### Computed minimum direct gaps for a set of crystals of space group Imm2

Calculations with r2SCAN+rVV10 in VASP 6.6.1 gave the minimum direct gaps of the 14 crystals of space group Imm2 shown below. Relaxation of the structures was done separately, with PBE, before the present calculations. The mean atomic mass follows directly from each formula and is not a calculated quantity.

\begin{tabular}{lrr}
\hline
crystal & mean atomic mass (u) & minimum direct gap (eV) \\
\hline
YGaInN3 & 52.6 & 0.99 \\
Cd2HgTe3 & 134.7 & 0.44 \\
Ga3SbAsP & 72.8 & 0.44 \\
Zn2HgTe3 & 119.0 & 0.71 \\
AlGa2P2N & 40.4 & 0.67 \\
MgZnCdO3 & 41.7 & 1.11 \\
Ga3SbP2 & 65.5 & 0.83 \\
Ge2N2O & 37.9 & 3.24 \\
InSbTeS2 & 85.7 & 0.31 \\
ScAlGaN3 & 30.6 & 2.51 \\
Na4P3Br3 & 42.5 & 1.98 \\
Ga3SbAs2 & 80.1 & 0.15 \\
ScSbTeS2 & 71.7 & 0.79 \\
YAlInN3 & 45.5 & 1.69 \\
\hline
\end{tabular}

No crystal in the table exceeds the minimum direct gap of Ge2N2O, which is 3.24 eV. None falls below that of Ga3SbAs2, which is 0.15 eV. Where the mean atomic mass is higher, the minimum direct gap is mostly smaller. The trend does not hold for YGaInN3 against AlGa2P2N. Although YGaInN3 has a higher mean atomic mass, 52.6 u compared with 40.4 u, its minimum direct gap of 0.99 eV is larger than the 0.67 eV of AlGa2P2N.